For 18 crystals of four elements, the table gives the formation energy, Young's modulus, elastic constant C11 and elastic constant C33. These are calculated values, obtained with SevenNet-l3i5 in SevenNet.

| crystal | structure | formation energy (eV/atom) | Young's modulus (GPa) | C11 (GPa) | C33 (GPa) |
|---|---|---|---|---|---|
| La2MnFeSi2 | P-4m2 | -0.56 | 71.2 | 117.00 | 74.4 |
| In3SbAsP | P3m1 | -0.16 | 51.5 | 69.61 | 80.7 |
| Li4CuAgSb2 | R3m | -0.43 | 34.8 | 75.77 | 81.0 |
| Nd2Ti2SeO5 | P4/mmm | -2.73 | 110.5 | 274.67 | 174.7 |
| LuAlIn2O6 | R3 | -2.40 | 183.9 | 288.93 | 207.7 |
| ScInCdO4 | R3m | -2.06 | 102.4 | 192.49 | 212.8 |
| AlCoNiCu | I-4m2 | -0.26 | 172.0 | 241.32 | 224.0 |
| KLaIrO4 | I4mm | -1.84 | 127.1 | 216.33 | 246.4 |
| ScGa2InO6 | P-3m1 | -2.20 | 195.2 | 259.78 | 255.1 |
| Sr2NbRuO6 | P4/mmm | -2.32 | 177.3 | 300.61 | 272.6 |
| Hf3Mo3Si2C4 | P-3m1 | -0.51 | 236.3 | 321.62 | 274.1 |
| BaZr2PbO6 | P4/mmm | -2.80 | 196.2 | 283.66 | 289.6 |
| AlGaHg2O4 | P-3m1 | -1.46 | 102.8 | 227.49 | 297.9 |
| Al2GaInN4 | P3m1 | -0.75 | 211.2 | 284.09 | 313.6 |
| Y2Sc2InN5 | R3m | -1.39 | 250.1 | 324.32 | 322.4 |
| TaVWC3 | P3m1 | -0.30 | 303.9 | 450.07 | 395.4 |
| TiNb2CN2 | P3m1 | -1.02 | 310.1 | 410.83 | 396.1 |
| NbMoCN | P4/mmm | -0.36 | 212.9 | 412.78 | 638.5 |

There is no clear trend linking the formation energy to the elastic constant C33 in this set. Averaged over the 8 crystals that contain oxygen, the formation energy is -2.23 eV/atom, compared with -0.57 eV/atom for the rest.